### Crystals that contain cobalt: net spin moment per atom, degree of spin polarisation near the Fermi level and density of states near the Fermi level

Listed below are 9 crystals that contain cobalt. Their net spin moment per atom, degree of spin polarisation near the Fermi level and density of states near the Fermi level were calculated in SIESTA with BLYP. Before these calculations, all structures were relaxed with PBEsol.

```json
[
  {"crystal": "Fe3CoPt2", "structure": "P3m1", "net moment per atom (μB)": 1.723, "degree of spin polarisation (%)": 66, "DOS within 0.2 eV of the Fermi level (states/eV per atom)": 1.10},
  {"crystal": "FeCoNi", "structure": "I4mm", "net moment per atom (μB)": 1.592, "degree of spin polarisation (%)": 67, "DOS within 0.2 eV of the Fermi level (states/eV per atom)": 1.10},
  {"crystal": "AlFe2Co", "structure": "P4/mmm", "net moment per atom (μB)": 1.389, "degree of spin polarisation (%)": 60, "DOS within 0.2 eV of the Fermi level (states/eV per atom)": 0.92},
  {"crystal": "CoCu3", "structure": "Cmmm", "net moment per atom (μB)": 0.331, "degree of spin polarisation (%)": 50, "DOS within 0.2 eV of the Fermi level (states/eV per atom)": 0.67},
  {"crystal": "Co2NiRu", "structure": "Cm", "net moment per atom (μB)": 0.746, "degree of spin polarisation (%)": 7, "DOS within 0.2 eV of the Fermi level (states/eV per atom)": 1.44},
  {"crystal": "Cd2Co3Ni3N2", "structure": "Pmmm", "net moment per atom (μB)": 0.318, "degree of spin polarisation (%)": 38, "DOS within 0.2 eV of the Fermi level (states/eV per atom)": 0.83},
  {"crystal": "Fe3CoPd2", "structure": "P3m1", "net moment per atom (μB)": 1.719, "degree of spin polarisation (%)": 70, "DOS within 0.2 eV of the Fermi level (states/eV per atom)": 1.07},
  {"crystal": "FeCo6Pt", "structure": "P4/mmm", "net moment per atom (μB)": 1.599, "degree of spin polarisation (%)": 62, "DOS within 0.2 eV of the Fermi level (states/eV per atom)": 1.16},
  {"crystal": "CoIr2Ru2", "structure": "R3m", "net moment per atom (μB)": 0.264, "degree of spin polarisation (%)": 9, "DOS within 0.2 eV of the Fermi level (states/eV per atom)": 1.12}
]
```

- Crystals with a higher degree of spin polarisation near the Fermi level mostly have a larger net spin moment per atom.
- Cd2Co3Ni3N2 and Co2NiRu go against this. Cd2Co3Ni3N2 has the higher degree of spin polarisation near the Fermi level (38 % against 7 %) but a smaller net spin moment per atom (0.318 μB against 0.746 μB).
- The 5 crystals that contain iron have a mean net spin moment per atom of 1.604 μB, the others 0.415 μB.